For 9 crystals of two elements, the density and Fermi velocity were calculated with PBEsol in VASP 6.6.1, and the table gathers the results.

| crystal | structure | density (g/cm³) | mean Fermi velocity (×10⁵ m/s) |
|---|---|---|---|
| NdCd | CsCl type | 7.7 | 0.94 |
| AlRh2 | I4/mmm | 9.6 | 2.96 |
| NiIr | Cmmm | 16.3 | 2.98 |
| NbS | P6_3/mmc | 5.7 | 3.69 |
| IrMo | CsCl type | 15.9 | 4.01 |
| Cu3Ru | C2/m | 10.1 | 4.08 |
| TaS | NiAs type | 11.8 | 6.18 |
| NbGe2 | I4/mmm | 8.3 | 7.04 |
| MgCu3 | R-3m | 6.8 | 9.89 |

Across the table, Fermi velocities run from 0.94 ×10⁵ m/s for NdCd to 9.89 ×10⁵ m/s for MgCu3. Set against each other, the densities and Fermi velocities of these crystals scatter without a clear pattern.